Band gaps of crystals that contain nitrogen

The table below lists the band gaps of 8 crystals that contain nitrogen, which I calculated with vdW-DF-cx in SIESTA 5.4.2. I used structures that had been relaxed beforehand with PBEsol. The mean atomic mass was not a result of the calculations but followed from the formula.

| crystal | structure | band gap (eV) | mean atomic mass (u) |
|---|---|---|---|
| Si3N4 | Fd-3m | 3.3 | 20.04 |
| Ge2SiN4 | Pm | 2.9 | 32.77 |
| ScAlN2 | Pmc2_1 | 1.7 | 24.99 |
| Y2GaIn2N5 | R-3m | 1.2 | 54.72 |
| Sc4GaInN6 | Cm | 1.0 | 37.37 |
| TaVN2 | Amm2 | 0.0 | 64.98 |
| Al2Ga2As3N | Pm | 0.0 | 54.02 |
| Ga2PN | R3m | 0.0 | 46.11 |

Crystals with a higher mean atomic mass mostly had a smaller band gap. This did not hold for Y2GaIn2N5 compared with Ga2PN. With a higher mean atomic mass of 54.72 u against 46.11 u, Y2GaIn2N5 still had a larger band gap, 1.2 eV against 0.0 eV.